Using UPET with PET-OMat-S, the lattice parameter c and density were calculated for 12 crystals of the NiAs type that contain bismuth, and the results are collected below.

| crystal | c (Å) | density (g/cm³) |
|---|---|---|
| BiSe | 8.405 | 8.5 |
| BiSb | 7.802 | 8.3 |
| InBi | 7.583 | 8.4 |
| SnBi | 7.539 | 8.1 |
| TiBi | 6.115 | 8.8 |
| PdBi | 5.803 | 11.3 |
| RhBi | 5.738 | 12.0 |
| MnBi | 5.689 | 9.5 |
| AuBi | 5.688 | 12.8 |
| PtBi | 5.596 | 14.2 |
| NiBi | 5.180 | 11.4 |
| CuBi | 5.140 | 10.4 |

The table shows lattice parameter c and density moving in opposite directions: where the lattice parameter c is larger, the density is mostly lower. BiSe and SnBi run against this tendency. The lattice parameter c of BiSe is larger (8.405 Å against 7.539 Å), yet its density is higher (8.5 g/cm³ against 8.1 g/cm³). MnBi (lattice parameter c 5.689 Å, density 9.5 g/cm³) and PtBi (lattice parameter c 5.596 Å, density 14.2 g/cm³) are nearly matched in the first property and distinct in the second.